For 8 crystals of space group P4/mmm, formation energy, mean nearest-neighbour distance and density were computed at the PBEsol level with Quantum ESPRESSO, as listed below.

```
crystal,formation energy (eV/atom),mean nearest-neighbour distance (Å),density (g/cm³)
LiCdPt6,-0.270,2.7108,18.0
Al3RhIr2,-0.982,2.5779,11.8
Pb2SbF,-0.740,2.7130,8.6
La2In8Rh,-0.510,3.0456,8.1
W3MoO12,-2.102,1.8997,6.3
BaSrO4,-1.939,1.8609,5.3
Ca2TiMoO6,-2.820,2.0683,4.6
SrCa2PN,-1.022,2.5670,3.2
```

The formation energy is highest for LiCdPt6 at −0.270 eV/atom and lowest for Ca2TiMoO6 at −2.820 eV/atom. Where the mean nearest-neighbour distance is larger, the formation energy is usually higher too. Compare Ca2TiMoO6 with BaSrO4: mean nearest-neighbour distance 2.0683 Å and 1.8609 Å, formation energy −2.820 eV/atom and −1.939 eV/atom. Here the larger mean nearest-neighbour distance comes with the lower formation energy. 3 entries contain oxygen. Their formation energy averages −2.287 eV/atom, compared with −0.705 eV/atom for the others.